Maximum shift of a host atom, gap between filled and empty levels and defect formation energy of point defects in crystals that contain oxygen

Each row is one of 6 point defects in crystals that contain oxygen, and the columns give its maximum shift of a host atom, gap between filled and empty levels and defect formation energy as calculated with r2SCAN+rVV10 using VASP 6.6.1.

| crystal | crystal structure | defect | max. shift of a host atom (Å) | gap between filled and empty levels (eV) | defect formation energy (eV) |
|---|---|---|---|---|---|
| CdH2O2 | P-3m1 | O vacancy, cell of 29 atoms | 1.2 | 2.955 | 3.654 |
| Hf2SiSnO8 | I-4m2 | Hf vacancy (8-fold site), cell of 23 atoms | 0.4 | 1.441 | 19.436 |
| NiH2O2 | P-3m1 | O vacancy, cell of 44 atoms | 1.1 | 1.979 | 3.664 |
| CrClO | Pmmn | O vacancy, cell of 23 atoms | 0.1 | 0.918 | 5.400 |
| GeSnO2 | P4/nmm | O vacancy (next to 4 Ge), cell of 31 atoms | 0.1 | 0.178 | 4.414 |
| MgO | rock salt | He interstitial, cell of 33 atoms | 0.1 | 5.937 | 3.434 |

The defect formation energy ranges from 3.434 eV for the He interstitial in MgO up to 19.436 eV for the Hf vacancy in Hf2SiSnO8. Where the defect formation energy is higher, the gap between filled and empty levels is usually smaller. Not every pair follows this. For the Hf vacancy in Hf2SiSnO8 and the O vacancy in GeSnO2 the defect formation energy is 19.436 eV and 4.414 eV, and the gap between filled and empty levels is 1.441 eV and 0.178 eV, so the Hf vacancy in Hf2SiSnO8 has the higher defect formation energy but the larger gap between filled and empty levels. The defect energies are for neutral defects, with atoms exchanged with the pure elements.